# Table of minimum optical phonon frequency and volume per atom for crystals of space group Fm-3m

Here are minimum optical phonon frequency and volume per atom for 9 crystals of space group Fm-3m. The calculations used PBEsol and were carried out in the unnamed plane-wave code.

| crystal | min. optical phonon at Γ (cm⁻¹) | volume per atom (Å³) |
|---|---|---|
| ThC12 | -679 | 7.261 |
| Ca2LaNbO6 | -248 | 15.422 |
| Sr2ZrTiO6 | -147 | 12.875 |
| Ba2ZrHfO6 | -56 | 14.492 |
| GeF3 | -44 | 16.312 |
| Cs2ZrF6 | -31 | 21.665 |
| Au3Bi | 57 | 19.966 |
| InAg7 | 70 | 17.183 |
| Ta3W | 150 | 17.051 |

The minimum optical phonon frequency ranges from -679 cm⁻¹ for ThC12 to 150 cm⁻¹ for Ta3W. Crystals with a larger volume per atom mostly have a higher minimum optical phonon frequency as well. Cs2ZrF6 and Ta3W run against this tendency. The volume per atom of Cs2ZrF6 is larger, at 21.665 Å³ against 17.051 Å³. Yet its minimum optical phonon frequency is lower, at -31 cm⁻¹ against 150 cm⁻¹. Read a negative phonon frequency in this table as an imaginary one. An imaginary frequency indicates that the crystal is not stable in the listed structure.